## Lattice parameter a, Debye temperature and elastic constant C44 for crystals of space group I4/mcm

The table lists lattice parameter a, Debye temperature and elastic constant C44 for 10 crystals of space group I4/mcm, calculated with PBEsol in Quantum ESPRESSO 7.5.

```
crystal  a (Å)  elastic Debye temperature (K)  C44 (GPa)
BaZrO3   5.910                         496.28      63.71
NaHF2    5.193                         433.71      11.12
Al2Cu    5.989                         430.93      29.57
KHF2     5.616                         347.46      11.19
PdSi2    5.747                         335.29      17.07
Sc2Fe    6.175                         284.50       8.81
KHCl2    6.839                         242.76       6.55
KClF4    6.120                         239.99       9.67
CsHF2    6.111                         184.91       6.62
KHBr2    7.256                         170.72       5.40
```

Debye temperature and elastic constant C44 tend to rise together: where Debye temperature is higher, elastic constant C44 is mostly higher. The tendency does not hold for NaHF2 and PdSi2. Although the Debye temperature of NaHF2 (433.71 K) is higher than that of PdSi2 (335.29 K), its elastic constant C44 (11.12 GPa) is lower than that of PdSi2 (17.07 GPa).